Computed mean nearest-neighbour distance, density of states near the Fermi level and work function of films with (110) faces

The following data cover 6 films with (110) faces. For each, the table gives the mean nearest-neighbour distance, density of states near the Fermi level and work function, calculated with PBE in Quantum ESPRESSO 7.5.

| crystal | crystal structure | film | mean nearest-neighbour distance (Å) | DOS within 0.2 eV of the Fermi level (states/eV per atom) | work function (eV) |
|---|---|---|---|---|---|
| CrAu4(110) | I4/m | 4.6 Å | 2.7587 | 0.54 | 5.1 |
| Nb2W3(110) | – | 11 Å, Nb at the surface | 2.7526 | 0.67 | 4.6 |
| HfTaSi(110) | Fmmm | 4.5 Å | 2.6604 | 0.75 | 4.0 |
| TiTaRu2(110) | – | 9 Å, Ta at the surface | 2.6176 | 0.59 | 4.7 |
| FeRh(110) | CsCl type | 8.5 Å | 2.5604 | 0.78 | 4.8 |
| LaC2(110) | I4/mmm | 5.6 Å | 1.7465 | 0.34 | 2.2 |

In this table the work function and the density of states near the Fermi level show no clear relation to each other. The density of states near the Fermi level ranges from 0.34 states/eV per atom for LaC2(110) to 0.78 states/eV per atom for FeRh(110).